# Crystals of two elements and their volume per atom and density

For 17 crystals of two elements I have computed the volume per atom and density with revTPSS, using VASP. The results are collected in the table below. Note that only the mean atomic mass is not calculated here: it is determined by the formula.

```
crystal,structure,volume per atom (Å³),mean atomic mass (u),density (g/cm³)
Te2Br,antifluorite,31.7,112,5.8
PbSe,rock salt,29.3,143,8.1
YTe,rock salt,28.8,108,6.2
GaSb,zinc blende,28.6,96,5.6
InAs,wurtzite,28.5,95,5.5
Mg3Sb2,P-3m1,26.3,63,4.0
PrZn,CsCl type,23.6,103,7.3
GaAs,wurtzite,22.7,72,5.3
GaF,zinc blende,21.6,44,3.4
TaS2,CdI2 type,19.9,82,6.8
ZnS,wurtzite,19.8,49,4.1
ScCu,rock salt,18.8,54,4.8
AgAu,P4/mmm,16.8,152,15.1
NiP,zinc blende,15.5,45,4.8
GaN,wurtzite,11.5,42,6.0
CuO,P4/mmm,11.0,40,6.0
CuO,WC type,9.4,40,7.1
```

The volume per atom ranges from 9.4 Å³ for CuO (WC type) to 31.7 Å³ for Te2Br. I find that mean atomic mass and volume per atom tend to rise together: where the mean atomic mass is higher, the volume per atom is usually larger as well. A counterexample: AgAu (mean atomic mass 152 u, volume per atom 16.8 Å³) and Mg3Sb2 (mean atomic mass 63 u, volume per atom 26.3 Å³). The mean atomic mass of AgAu is higher, yet its volume per atom is smaller. The mean volume per atom is 13.1 Å³ for the 3 crystals that contain copper and 23.2 Å³ for all the others.